The following values are calculated, not measured: mean nearest-neighbour distance and band gap for 8 crystals that contain oxygen, obtained with PBE+D3(BJ)-ATM in the unnamed plane-wave code. Unlike the other columns, the mean atomic mass is taken from the formula rather than from any calculation.

```
crystal           mean atomic mass (u)  mean nearest-neighbour distance (Å)  band gap (eV)
P2O3 (P-3m1)                     21.99                                1.638           0.00
TiSiO4 (P2_1/c)                  23.32                                1.805           1.51
TiO2 (rutile)                    26.62                                1.952           1.87
KSrCO3F (P-6m2)                  29.39                                1.836           4.18
MgZnO2 (P-4m2)                   30.42                                1.977           1.97
ZrSiO4 (P2_1/c)                  30.55                                1.829           2.64
TiWO4 (Cmmm)                     49.28                                1.978           0.00
LaBiS2O (P4/nmm)                 85.60                                2.523           0.89
```

The mean nearest-neighbour distance and the mean atomic mass broadly rise together. Crystals with a larger mean nearest-neighbour distance mostly also have a higher mean atomic mass. This does not hold for TiO2 and ZrSiO4. Although the mean nearest-neighbour distance of TiO2 is larger (1.952 Å compared with 1.829 Å), its mean atomic mass is lower (26.62 u compared with 30.55 u). P2O3 shows the smallest mean nearest-neighbour distance (1.638 Å), and LaBiS2O the largest (2.523 Å).